For 16 crystals of space group P3m1 that contain phosphorus, the mean nearest-neighbour distance and elastic constant C33 given below were obtained from PET-MAD-S 1.6 calculations performed in UPET 0.3.1.

| crystal | mean nearest-neighbour distance (Å) | C33 (GPa) |
|---|---|---|
| K2Pb2SbP | 3.040 | 38.3 |
| In8Sb3As2P3 | 2.640 | 106.1 |
| GaIn2BiP2 | 2.518 | 106.2 |
| Ga4In2Sb4AsP | 2.562 | 106.8 |
| Ga2In4Sb3P3 | 2.577 | 110.6 |
| Al2InAsP4 | 2.384 | 119.3 |
| Al8Sb3As2P3 | 2.467 | 141.7 |
| Ga8Sb3As2P3 | 2.451 | 142.4 |
| Ga2InAsP2 | 2.427 | 147.7 |
| AlInP2 | 2.415 | 152.9 |
| GaInP2 | 2.412 | 158.8 |
| Al3SbPN | 2.182 | 188.7 |
| Ga3P2N | 2.155 | 226.6 |
| Al3B3PN5 | 1.701 | 325.0 |
| B8Sb3As2P3 | 2.061 | 358.3 |
| TaNbMoP3 | 2.500 | 370.6 |

The elastic constant C33 of TaNbMoP3, 370.6 GPa, is the highest elastic constant C33 in the set. At the other end lies K2Pb2SbP, with 38.3 GPa. The data show a tendency for the mean nearest-neighbour distance to be smaller in crystals whose elastic constant C33 is higher. TaNbMoP3 and Al2InAsP4 depart from this tendency. TaNbMoP3 has the higher elastic constant C33 (370.6 GPa against 119.3 GPa), yet its mean nearest-neighbour distance (2.500 Å) is larger than that of Al2InAsP4 (2.384 Å). Averaged over the 8 crystals that contain indium, the elastic constant C33 is 126.0 GPa. For the remaining crystals, the mean is 223.9 GPa. For B8Sb3As2P3 358.3 GPa, Al8Sb3As2P3 141.7 GPa, Ga8Sb3As2P3 142.4 GPa, In8Sb3As2P3 106.1 GPa, which differ only in one element taken down a group, the elastic constant C33 rises at some steps and falls at others. Calculations of this kind do not establish whether all of these crystals can be made, and some of them exist only on paper.